Calculations with PBEsol in VASP 6.6.1 gave the density of states near the Fermi level and volume per atom of 14 crystals of space group Imma. The table shows the results.

```
crystal   DOS within 0.2 eV of the Fermi level (states/eV per atom)  volume per atom (Å³)
RbHg2                                                           0.6                  33.0
CaLi2                                                           0.7                  27.2
SiGePb                                                          0.3                  27.1
CaCd2                                                           0.6                  25.3
LaAu2                                                           0.8                  22.9
InAu                                                            0.3                  20.3
InCu                                                            0.3                  17.2
ZrAlPd                                                          1.1                  16.7
TiTaMo                                                          0.8                  16.5
CdCuAg                                                          0.3                  16.4
ZrAlCu                                                          1.1                  15.9
WMo                                                             0.5                  15.5
MnCoNiPt                                                        1.3                  12.0
YVO3                                                            0.5                  11.0
```

The density of states near the Fermi level and the volume per atom show no clear relation in this table. RbHg2 has the largest volume per atom in the table, 33.0 Å³. YVO3 has the smallest, 11.0 Å³.